For this part of the report we calculated the density of states near the Fermi level and surface energy of 10 films with (100) faces that contain phosphorus using PBE in VASP 6.6.1, and the results are collected in the table.

| crystal | crystal structure | film | DOS within 0.2 eV of the Fermi level (states/eV per atom) | surface energy (J/m²) |
|---|---|---|---|---|
| MnP(100) | Pnma | 10.4 Å | 0.65 | 2.4 |
| TaNbP2(100) | Imm2 | 6.6 Å | 0.64 | 2.4 |
| Ta2AsP(100) | Imm2 | 8.4 Å | 0.55 | 2.4 |
| Nb2AsP(100) | Imm2 | 6.8 Å | 0.66 | 2.3 |
| NbVAsP(100) | Imm2 | 10.0 Å | 0.82 | 2.3 |
| Ru2SbP(100) | Pmn2_1 | 4.7 Å | 1.02 | 1.3 |
| LaNi2P2(100) | I4/mmm | 4.0 Å | 0.57 | 1.2 |
| LiNiP(100) | P4/nmm | 7.5 Å | 0.59 | 0.9 |
| CsFeMoP2(100) | I-4m2 | 7.9 Å | 0.59 | 0.9 |
| Cs2ZrAsP(100) | Immm | 7.8 Å | 1.03 | 0.2 |

If we only looked at the density of states near the Fermi level, Ru2SbP(100) and Cs2ZrAsP(100) would seem alike (1.02 states/eV per atom and 1.03 states/eV per atom), but the surface energy separates them clearly (1.3 J/m² against 0.2 J/m²). Knowing the density of states near the Fermi level of a crystal in this table does not tell us much about its surface energy. On average, the surface energy is 2.3 J/m² for the 3 crystals that contain niobium and 1.3 J/m² for the rest.